**A table of formation energy and maximum atomic spin moment for crystals of three elements**

What we had here were 14 crystals of three elements, and for each of them we calculated the formation energy and maximum atomic spin moment with PBE, using VASP.

```
crystal     structure  formation energy (eV/atom)  max. spin moment of an atom (μB)
Ba5Al8Fe         C2/m                      -0.134                              2.51
Al2NiPt3         Pmma                      -0.767                              0.00
Mn2CoNi          Pmmm                      -0.038                              2.52
Zr4CoPt15      P4/mmm                      -0.817                              1.96
Nb6Co16Si7      Fm-3m                      -0.549                              0.00
CaCo6As4        P-6m2                      -0.388                              0.12
TaCoC            Pmma                      -0.105                              0.50
Mg6Ni16Si7      Fm-3m                      -0.547                              0.00
Ca2InCo2           C2                      -0.030                              0.91
YAl4Ni           Cmcm                      -0.557                              0.00
NaFe4As12        Im-3                      -0.216                              0.72
Ca3Ni4Ge4       I-43m                      -0.552                              0.00
Cd10FeCu3    P6_3/mmc                       0.096                              2.36
FeCo7Ni8         Fmmm                      -0.010                              2.75
```

Among the 4 crystals that contain iron, the average maximum atomic spin moment was 2.08 μB, against 0.60 μB among all the others. On the whole, formation energy and maximum atomic spin moment moved together here. Where the formation energy was higher, the maximum atomic spin moment was mostly larger. Mg6Ni16Si7 and Zr4CoPt15 were among the cases that broke the trend. With -0.547 eV/atom, Mg6Ni16Si7 had a formation energy that was higher than the -0.817 eV/atom of Zr4CoPt15, and still its maximum atomic spin moment of 0.00 μB was smaller than the 1.96 μB of Zr4CoPt15.